We calculated the maximum instantaneous d-shell moment, quasiparticle mass enhancement, Sommerfeld coefficient and maximum lasting d-shell moment of 7 crystals of the WC type with PBEsol+DMFT, using w2dynamics. The results are shown in the table below. Before these calculations, the crystal structures had been relaxed with PBEsol. DMFT describes the paramagnet at 600 K.

```
crystal  max. instantaneous moment of a d shell (μB)  mass enhancement  Sommerfeld coefficient γ (mJ/(K²·mol of atoms))  max. lasting moment of a d shell (μB)
NiCu                                            1.00             2.011                                              3.8                                  0.264
NbN                                             1.57             1.071                                              0.1                                  0.033
CoNi                                            1.65             2.333                                             18.8                                  0.925
ZrTi                                            1.66             1.097                                              2.8                                  0.127
NbS                                             1.71             1.114                                              1.7                                  0.110
NbAs                                            1.73             1.101                                              0.4                                  0.061
FeCo                                            1.94             1.743                                              6.8                                  0.663
```

The maximum lasting d-shell moment and the quasiparticle mass enhancement tend to go together here. In most cases, a crystal whose maximum lasting d-shell moment is larger also has a quasiparticle mass enhancement that is larger, although there can be exceptions. We can see an exception when we compare ZrTi with NbS. ZrTi has the larger maximum lasting d-shell moment (0.127 μB against 0.110 μB), and yet its quasiparticle mass enhancement of 1.097 is smaller than the 1.114 of NbS. The crystal with the largest quasiparticle mass enhancement is CoNi (2.333), and the one with the smallest quasiparticle mass enhancement is NbN (1.071).